The band gap and effective electron mass in this table were calculated for 8 crystals that contain magnesium with LDA. The calculations were run in GPAW 26.7.0 with local orbitals. The crystal structures had been relaxed with PBEsol before these calculations. The column for mean atomic mass needs no calculation, since it follows from the chemical formula.

```
crystal     structure  band gap (eV)  electron mass (mₑ)  mean atomic mass (u)
MgGeS3            R-3          0.796                0.52                  38.6
MgAg2SiS4         I-4          1.581                0.21                  49.5
Mg2Zn3CdS6       P31m          1.984                0.18                  45.8
MgCdSeS           R3m          1.443                0.14                  61.9
MgBeCd2Se4       Pmm2          1.246                0.12                  71.8
MgAg2SiSe4        I-4          0.891                0.11                  73.0
MgGaInTe4         I-4          1.080                0.11                 102.7
MgAg2SiTe4        I-4          0.692                0.08                  97.3
```

In general, the mean atomic mass tends to be lower where the effective electron mass is larger, though not in every case. Not every pair follows the pattern. For MgAg2SiS4 and Mg2Zn3CdS6, the effective electron masses are 0.21 mₑ and 0.18 mₑ, so MgAg2SiS4 has the larger effective electron mass, yet the mean atomic masses are 49.5 u and 45.8 u, and the mean atomic mass of MgAg2SiS4 is the higher one. Of all entries, MgAg2SiTe4 has the smallest effective electron mass at 0.08 mₑ, and MgGeS3 the largest at 0.52 mₑ. Averaged over the 4 crystals that contain sulfur, the effective electron mass is 0.26 mₑ, compared with 0.10 mₑ for the rest. Moving one element down its group gives the series MgAg2SiS4 0.21 mₑ, MgAg2SiSe4 0.11 mₑ, MgAg2SiTe4 0.08 mₑ, and along it the effective electron mass drops with each step.

Band gaps calculated with LDA are usually smaller than measured ones.